# Formation energy and minimum direct gap of crystals of space group Pm

We calculate the formation energy and minimum direct gap of 9 crystals of space group Pm with PBEsol, using GPAW, and collect the results in the table below. Only the mean atomic mass derives from the formula itself, not from the calculations.

```json
[
  {"crystal": "Hf2SiGeO8", "formation energy (eV/atom)": -2.7654, "minimum direct gap (eV)": 2.56, "mean atomic mass (u)": 48.8},
  {"crystal": "ZrSi2SnO8", "formation energy (eV/atom)": -2.5246, "minimum direct gap (eV)": 3.33, "mean atomic mass (u)": 32.8},
  {"crystal": "CdPbSe2O6", "formation energy (eV/atom)": -0.9784, "minimum direct gap (eV)": 3.03, "mean atomic mass (u)": 57.4},
  {"crystal": "KCuH2O2", "formation energy (eV/atom)": -0.9222, "minimum direct gap (eV)": 0.78, "mean atomic mass (u)": 22.8},
  {"crystal": "MgCd2HgTe4", "formation energy (eV/atom)": -0.4316, "minimum direct gap (eV)": 0.64, "mean atomic mass (u)": 120.0},
  {"crystal": "Hg2Pb2TeSe3", "formation energy (eV/atom)": -0.2888, "minimum direct gap (eV)": 0.60, "mean atomic mass (u)": 147.5},
  {"crystal": "Ge3SnTe4", "formation energy (eV/atom)": -0.1346, "minimum direct gap (eV)": 0.21, "mean atomic mass (u)": 105.9},
  {"crystal": "Al2GaInSb4", "formation energy (eV/atom)": -0.0991, "minimum direct gap (eV)": 0.22, "mean atomic mass (u)": 90.7},
  {"crystal": "Si2Sn", "formation energy (eV/atom)": 0.1234, "minimum direct gap (eV)": 0.17, "mean atomic mass (u)": 58.3}
]
```

The formation energy mostly decreases as the minimum direct gap increases: a larger minimum direct gap usually comes with a lower formation energy. The tendency does not hold for ZrSi2SnO8 and Hf2SiGeO8. With a minimum direct gap of 3.33 eV, ZrSi2SnO8 exceeds Hf2SiGeO8 (2.56 eV) in this respect, but its formation energy of -2.5246 eV/atom is higher than that of Hf2SiGeO8, which is -2.7654 eV/atom. The minimum direct gap ranges from 0.17 eV for Si2Sn to 3.33 eV for ZrSi2SnO8.